### Calculated densities of states near the Fermi level of crystals of space group P4/mmm

For 18 crystals of space group P4/mmm, we worked out the densities of states near the Fermi level. The method was PBE, and the program was Elk 10.4.9. The table shows the values. The structures used here come from an earlier relaxation with PBEsol. The mean atomic mass follows from the formula alone. It is not a result of the calculations.

| crystal | DOS within 0.2 eV of the Fermi level (states/eV per atom) | mean atomic mass (u) |
|---|---|---|
| Hf2VRh | 1.0 | 127.71 |
| Hf2VRu | 1.3 | 127.25 |
| Ti2AuPt | 1.2 | 121.95 |
| NiW | 0.9 | 121.27 |
| TaCo2Rh | 0.8 | 100.43 |
| TaWC2 | 0.4 | 97.20 |
| AlTlAs2 | 0.4 | 95.30 |
| Y2CoAg | 0.7 | 86.15 |
| NiRu | 1.3 | 79.88 |
| TaNbC2 | 0.3 | 74.47 |
| Ti2ZnPd | 1.1 | 66.88 |
| TaVC2 | 0.5 | 63.98 |
| NiIrSi4 | 0.2 | 60.54 |
| Al4CoIr | 0.4 | 59.85 |
| FeNi | 0.6 | 57.27 |
| Zr2CN | 0.2 | 52.12 |
| Al2Ru | 0.4 | 51.68 |
| CoNiSi4 | 0.2 | 38.33 |

There is a trend in the table. Crystals with a higher density of states near the Fermi level tend to have a higher mean atomic mass. An exception is Ti2ZnPd. Its density of states near the Fermi level is higher than that of TaWC2, at 1.1 states/eV per atom against 0.4 states/eV per atom. Its mean atomic mass is lower, though, at 66.88 u against 97.20 u.